We calculate the densities of states near the Fermi level of 14 crystals of three elements with PBEsol+SOC in FLEUR and collect the values in the table below. We take the crystal structures from an earlier relaxation with PBE. The mean atomic mass is not a result of the calculations but follows from the formula.

| crystal | structure | DOS within 0.2 eV of the Fermi level (states/eV per atom) | mean atomic mass (u) |
|---|---|---|---|
| Bi2TeO2 | I4/mmm | 0.075 | 115.51 |
| In2SeN | R-3m | 0.249 | 80.65 |
| Ta3WC4 | C2/m | 0.329 | 96.84 |
| Al2NiRu | P4/mmm | 0.355 | 53.43 |
| In2TeN | R-3m | 0.377 | 92.81 |
| CuPtSn2 | P-3m1 | 0.401 | 124.01 |
| AgPtSn2 | P-3m1 | 0.411 | 135.09 |
| ZrTiN2 | P4/mmm | 0.420 | 41.78 |
| ZrTaC2 | Pmmm | 0.425 | 74.05 |
| PdPtSn2 | P-3m1 | 0.442 | 134.73 |
| NiPtSn2 | P-3m1 | 0.462 | 122.80 |
| AuPtSn2 | P-3m1 | 0.490 | 157.37 |
| ZrTaGe2 | Pmmm | 0.518 | 104.36 |
| ZrTaSi2 | Pmmm | 0.536 | 82.09 |

Of all entries, ZrTaSi2 reaches the highest density of states near the Fermi level (0.536 states/eV per atom), while Bi2TeO2 stays at the lowest (0.075 states/eV per atom). Sorting by the mean atomic mass leaves the density of states near the Fermi level without any clear pattern.

We split the table: the 4 crystals that contain zirconium average 0.475 states/eV per atom in density of states near the Fermi level, the others 0.359 states/eV per atom. The density of states near the Fermi level does not change in one direction along ZrTaC2 0.425 states/eV per atom, ZrTaSi2 0.536 states/eV per atom, ZrTaGe2 0.518 states/eV per atom, even though only one element descends its group.